Unnamed-code calculations with r2SCAN+D4 gave the band gap and formation energy of the 15 crystals that contain indium in the table. The mean atomic mass is not a calculated result but follows from the formula.

| crystal | structure | mean atomic mass (u) | band gap (eV) | formation energy (eV/atom) |
|---|---|---|---|---|
| Ga2In5Sb7 | R3m | 111.85 | 0.0 | -0.20 |
| AlGa4InSb6 | R3 | 95.94 | 0.3 | -0.20 |
| GaIn3P4 | Pmm2 | 67.26 | 1.2 | -0.39 |
| InCu3O2 | Cmme | 56.24 | 0.0 | -0.48 |
| Al2In3P5 | I-4m2 | 55.33 | 1.7 | -0.50 |
| Al3In2As3P2 | R3m | 59.73 | 1.2 | -0.51 |
| AlGa4InP6 | R3 | 50.54 | 1.7 | -0.51 |
| Ga3InSe4 | P2_1/m | 79.98 | 1.2 | -0.66 |
| InCuBr4 | P2/m | 83.00 | 0.7 | -0.92 |
| Na2InAgO2 | I4mm | 50.11 | 0.0 | -0.93 |
| Na3InO2 | Pmmm | 35.96 | 0.0 | -1.04 |
| Li3InO2 | Cmme | 27.94 | 0.0 | -1.34 |
| In2O3 | C2/m | 55.53 | 1.2 | -1.81 |
| In2O3 | Ia-3 | 55.53 | 1.7 | -1.90 |
| Al2GaInO6 | R3 | 33.45 | 4.1 | -2.63 |

Sorting by formation energy roughly sorts by mean atomic mass as well, with higher mean atomic masses mostly among crystals of higher formation energy. The tendency fails for InCu3O2 compared with InCuBr4. Its formation energy is higher (-0.48 eV/atom against -0.92 eV/atom), but its mean atomic mass is lower (56.24 u against 83.00 u). Likewise, Na2InAgO2 has a higher formation energy than In2O3 (Ia-3) (-0.93 eV/atom vs. -1.90 eV/atom), while its mean atomic mass is lower (50.11 u vs. 55.53 u). If the table is split, the 7 crystals that contain oxygen come to a mean formation energy of -1.45 eV/atom, the rest to -0.49 eV/atom.